**Elastic constant C33, longitudinal speed of sound, elastic constant C13 and elastic constant C44 across crystals of space group P-3m1, calculated values**

Below are the elastic constant C33, longitudinal speed of sound, elastic constant C13 and elastic constant C44 for 12 crystals of space group P-3m1. All values come from SevenNet-l3i5 calculations that I ran in SevenNet.

| crystal | C33 (GPa) | longitudinal speed of sound (km/s) | C13 (GPa) | C44 (GPa) |
|---|---|---|---|---|
| YScAl2O6 | 270.02 | 8.383 | 142.61 | 127.89 |
| W2MoO9 | 289.91 | 7.855 | 173.66 | 191.16 |
| ScGaCu2O4 | 432.17 | 6.322 | 106.70 | 24.86 |
| Hf2TaC3 | 472.77 | 6.107 | 167.58 | 185.34 |
| HfTaC2 | 617.47 | 5.990 | 149.64 | 103.50 |
| SrCa2F6 | 118.67 | 5.878 | 56.81 | 40.07 |
| Al3CuRh | 252.05 | 5.842 | 89.61 | 32.51 |
| Cr3NiAs4 | 141.49 | 4.970 | 81.04 | 64.44 |
| Al3Te2S | 82.99 | 4.516 | 41.54 | 40.98 |
| Ga3Te2S | 55.72 | 3.380 | 34.70 | 19.87 |
| In3Te2S | 58.36 | 3.220 | 34.60 | 20.05 |
| Eu3Te2S | 50.48 | 3.020 | 20.03 | 28.14 |

Of all entries, W2MoO9 shows the highest elastic constant C44 (191.16 GPa), while Ga3Te2S shows the lowest elastic constant C44 (19.87 GPa). Crystals with a higher elastic constant C13 tend to have a higher elastic constant C44 as well, though not in every case. I find that ScGaCu2O4 and Al3Te2S break the tendency. ScGaCu2O4 has the higher elastic constant C13 (106.70 GPa to 41.54 GPa), while its elastic constant C44, 24.86 GPa, is lower than that of Al3Te2S, 40.98 GPa. A further counterexample is Ga3Te2S compared with Eu3Te2S. The elastic constant C13 of Ga3Te2S is higher (34.70 GPa vs. 20.03 GPa), while its elastic constant C44 of 19.87 GPa is lower than the 28.14 GPa I computed for Eu3Te2S. Along the series Al3Te2S 40.98 GPa, Ga3Te2S 19.87 GPa, In3Te2S 20.05 GPa, only one element changes, moving down its group, but the elastic constant C44 does not change in one direction throughout.